The following table gives the maximum zone-centre phonon frequency without LO shift, band gap, minimum optical phonon frequency and mean nearest-neighbour distance for 8 crystals that contain sodium. Every entry is the result of a PBE calculation performed with VASP 6.6.1.

\begin{tabular}{lrrrrr}
\hline
crystal & structure & max. phonon at Γ, no LO shift (cm⁻¹) & band gap (eV) & min. optical phonon at Γ (cm⁻¹) & mean nearest-neighbour distance (Å) \\
\hline
NaNO2 & Imm2 & 1315.84 & 2.5 & 122.8 & 1.584 \\
K2NaGaAs2 & Ibam & 214.97 & 0.8 & 69.3 & 2.898 \\
Na2CdSi & F-43m & 200.85 & 0.0 & 125.0 & 3.018 \\
K5NaS3 & P-62m & 275.56 & 1.4 & -51.6 & 2.980 \\
NaLaSn2O6 & Fm-3m & 812.89 & 1.3 & -239.4 & 2.205 \\
Na4CuAuP2 & C2/m & 338.66 & 0.5 & 72.4 & 2.628 \\
Rb3NaH4 & Pmmm & 781.09 & 2.4 & -249.6 & 2.793 \\
Na4BrN & P-6m2 & 286.40 & 0.0 & -134.5 & 2.652 \\
\hline
\end{tabular}

By and large, maximum zone-centre phonon frequency without LO shift and band gap move in the same direction in this table. Consider Na4CuAuP2 and K5NaS3. The maximum zone-centre phonon frequency without LO shift is 338.66 cm⁻¹ for Na4CuAuP2 and 275.56 cm⁻¹ for K5NaS3, so Na4CuAuP2 has the higher maximum zone-centre phonon frequency without LO shift. Its band gap, however, is smaller: 0.5 eV, as against 1.4 eV.

I list imaginary phonon frequencies as negative numbers in the table. Any such value shows that the crystal, as given here, is not a stable structure.